# Crystals of space group P4/mmm: density, net spin moment per atom and mean nearest-neighbour distance

In this exercise we work with 11 crystals of space group P4/mmm, whose density, net spin moment per atom and mean nearest-neighbour distance were computed at the PBE level in VASP.

| crystal | density (g/cm³) | net moment per atom (μB) | mean nearest-neighbour distance (Å) |
|---|---|---|---|
| Fe3Pt2 | 13.644 | 1.841 | 2.62 |
| Fe2CoNi8Pd | 9.019 | 1.074 | 2.49 |
| MnIn2Co | 8.599 | 1.000 | 2.78 |
| TiAl2Co4W | 8.529 | 0.482 | 2.54 |
| CePrH6 | 6.021 | 0.380 | 2.34 |
| VPbSeO2 | 7.568 | 0.214 | 2.26 |
| Co2Si5 | 4.584 | 0.112 | 2.36 |
| V2SiN | 5.074 | 0.109 | 2.26 |
| La2AlRuO6 | 7.036 | 0.077 | 2.08 |
| Al2CoRh | 7.112 | 0.060 | 2.52 |
| SrCrO2 | 5.183 | 0.000 | 2.15 |

As a rule, though not without exceptions, a higher density goes together with a larger net spin moment per atom in this table. Al2CoRh runs against this trend. Its density is higher than that of Co2Si5 (7.112 g/cm³ against 4.584 g/cm³), yet its net spin moment per atom is smaller (0.060 μB against 0.112 μB). Of all entries, Fe3Pt2 shows the highest density (13.644 g/cm³), while Co2Si5 shows the lowest (4.584 g/cm³).